# Crystals that contain cadmium compared by bulk modulus, Young's modulus and Debye temperature

The table below lists the bulk modulus, Young's modulus and Debye temperature of 18 crystals that contain cadmium, as calculated with PBE in the unnamed code.

```
crystal	structure	bulk modulus (GPa)	Young's modulus (GPa)	elastic Debye temperature (K)
ZnCdSb4	F222	31.0	41.13	173
Cd2Hg3Te3Se2	Cm	37.5	36.12	147
ZnCdAs4	F222	40.6	56.83	232
Cd3TeSeS	Cm	42.9	39.26	179
Mg3Cd3Se5S	P3m1	46.0	41.87	213
CdPb2TeSe2	Immm	46.4	49.46	169
ZnCd2HgSe4	Cm	46.4	44.87	185
Cd6TeSeS4	C222	48.0	43.11	197
Cd2SeS	P3m1	48.5	42.79	196
MnCdTe2	P4/mmm	49.2	60.53	210
Mg3CdSeS3	Amm2	51.7	48.85	281
CdPbSe2	R-3m	53.4	56.46	189
Cd2Sn2AsP3	C2	54.2	69.51	261
BeCd2Se2S	I-4m2	55.9	60.19	250
GaCd2CuS4	I-42m	62.1	63.33	272
Cd2As2O7	C2/m	90.2	82.41	337
CdO	P6_3mc	92.3	52.08	225
ZnCdO2	P4/mmm	140.6	131.72	380
```

On the whole, the Debye temperature is higher where the Young's modulus is higher, though the tendency is not without exceptions. An exception is MnCdTe2: its Young's modulus is higher than that of Mg3CdSeS3 (60.53 GPa against 48.85 GPa), yet its Debye temperature is lower (210 K against 281 K). If we separate the 3 crystals that contain oxygen from the rest, we find a mean Debye temperature of 314 K for them and of 210 K for the others. Whether all of these crystals can be made is not something calculations of this sort can settle. Some of them exist only on paper.